This table collects calculated Debye temperature, maximum zone-centre phonon frequency without LO shift and elastic constant C13 for 13 crystals that contain aluminium. The method throughout is MACE-MPA-0, and the program is MACE. Not all crystals in this list are known to be makeable, and calculations like these cannot settle that. Some exist only on paper.

| crystal | structure | elastic Debye temperature (K) | max. phonon at Γ, no LO shift (cm⁻¹) | C13 (GPa) |
|---|---|---|---|---|
| ZnAlGaSe4 | I-4 | 260.98 | 336.60 | 33 |
| Zn2AlAgTe4 | I-42m | 191.66 | 286.43 | 35 |
| AlIn2Sb2P | I-4m2 | 230.01 | 301.87 | 42 |
| AlGa2SbAs2 | I-4m2 | 279.05 | 326.82 | 48 |
| AlGa3In4N8 | P3m1 | 440.72 | 691.84 | 76 |
| Ba2AlSbO6 | P4/mmm | 514.89 | 650.27 | 93 |
| LaAlGa2O6 | R3 | 489.73 | 675.78 | 93 |
| LuScAl2O6 | R3 | 595.76 | 673.09 | 105 |
| LuScAl2O6 | P4/mmm | 704.25 | 844.48 | 110 |
| Al2CoPt3 | P4mm | 264.37 | 267.49 | 154 |
| Zr2TaAlW4 | P4/mmm | 229.43 | 237.58 | 160 |
| NbAlCo2 | P4/mmm | 480.28 | 318.22 | 164 |
| Al2Pt9Ge | P4/mmm | 279.29 | 242.23 | 188 |

As a rule, crystals with a higher Debye temperature also have a higher maximum zone-centre phonon frequency without LO shift, though the tendency is not strict. Ba2AlSbO6 and AlGa3In4N8 show an exception. The Debye temperature is higher for Ba2AlSbO6 (514.89 K, against 440.72 K for AlGa3In4N8), yet the maximum zone-centre phonon frequency without LO shift of Ba2AlSbO6 is lower: 650.27 cm⁻¹ against 691.84 cm⁻¹. Al2Pt9Ge and ZnAlGaSe4 likewise go against the tendency. Of the two, Al2Pt9Ge has the higher Debye temperature (279.29 K, compared with 260.98 K for ZnAlGaSe4), and still its maximum zone-centre phonon frequency without LO shift of 242.23 cm⁻¹ is lower than the 336.60 cm⁻¹ of ZnAlGaSe4. The Debye temperature hardly differs between LaAlGa2O6 and NbAlCo2, at 489.73 K and 480.28 K. Their maximum zone-centre phonon frequencies without LO shift, 675.78 cm⁻¹ and 318.22 cm⁻¹, differ clearly.